For 9 crystals of space group I2_12_12_1, we calculated the lattice parameter b and lattice parameter a with LDA, using GPAW. The results are collected in the table. The mean atomic mass follows from the formula of each crystal, so it is not a calculated result.

| crystal | mean atomic mass (u) | b (Å) | a (Å) |
|---|---|---|---|
| GaAuTeSe | 118.32 | 6.01 | 5.96 |
| AlGaBiAs | 95.15 | 5.96 | 5.96 |
| AlGaSbAs | 73.35 | 5.86 | 5.86 |
| GaCuTeSe | 84.96 | 5.73 | 5.72 |
| GaAgSeS | 72.16 | 5.80 | 5.62 |
| InCuSeS | 72.35 | 5.56 | 5.55 |
| LiGaSeS | 46.92 | 5.71 | 5.55 |
| AlGaAsP | 50.65 | 5.54 | 5.54 |
| ZnSiAsP | 49.84 | 5.43 | 5.40 |

The lattice parameter b and the lattice parameter a tend to move together in this table, although not every pair of crystals follows the pattern. Not every pair fits. Take GaAgSeS (lattice parameter b 5.80 Å, lattice parameter a 5.62 Å) and GaCuTeSe (lattice parameter b 5.73 Å, lattice parameter a 5.72 Å): GaAgSeS has the larger lattice parameter b, yet its lattice parameter a is smaller.